Elastic constant C44, elastic constant C11, density and Poisson's ratio of crystals that contain copper

The table below lists the elastic constant C44, elastic constant C11, density and Poisson's ratio of 11 crystals that contain copper, calculated with PET-OMAD-S in UPET.

| crystal | structure | C44 (GPa) | C11 (GPa) | density (g/cm³) | Poisson's ratio |
|---|---|---|---|---|---|
| K3Cu3As2 | R-3m | 17.75 | 45 | 4.02 | 0.2819 |
| CuI | wurtzite | 13.25 | 69 | 5.98 | 0.3544 |
| Sc2CuAgS4 | I-42m | 13.76 | 87 | 3.75 | 0.4177 |
| CuGeP2 | I-42d | 28.39 | 104 | 4.49 | 0.3973 |
| LuTlCu2 | Heusler | 42.96 | 115 | 12.13 | 0.3459 |
| InCuAu2Sn | P3m1 | 21.27 | 119 | 11.85 | 0.4257 |
| YInCu2 | Heusler | 43.81 | 128 | 7.86 | 0.3209 |
| SrCuPdGe2 | I-4m2 | 39.75 | 140 | 7.14 | 0.3026 |
| Ta2CuRu | I4/mmm | 86.37 | 246 | 14.57 | 0.3782 |
| NiCu3 | P-6m2 | 49.34 | 262 | 9.39 | 0.3362 |
| NiCu | P4/mmm | 102.63 | 315 | 9.43 | 0.3414 |

- At the top of the range for density was Ta2CuRu with 14.57 g/cm³. At the bottom was Sc2CuAgS4 with 3.75 g/cm³.
- In most cases, the crystals with the higher elastic constant C44 also showed the higher density.
- An exception to this was found in YInCu2 compared with InCuAu2Sn: 43.81 GPa against 21.27 GPa for the elastic constant C44, which is higher for YInCu2, but 7.86 g/cm³ against 11.85 g/cm³ for the density, which is lower for YInCu2.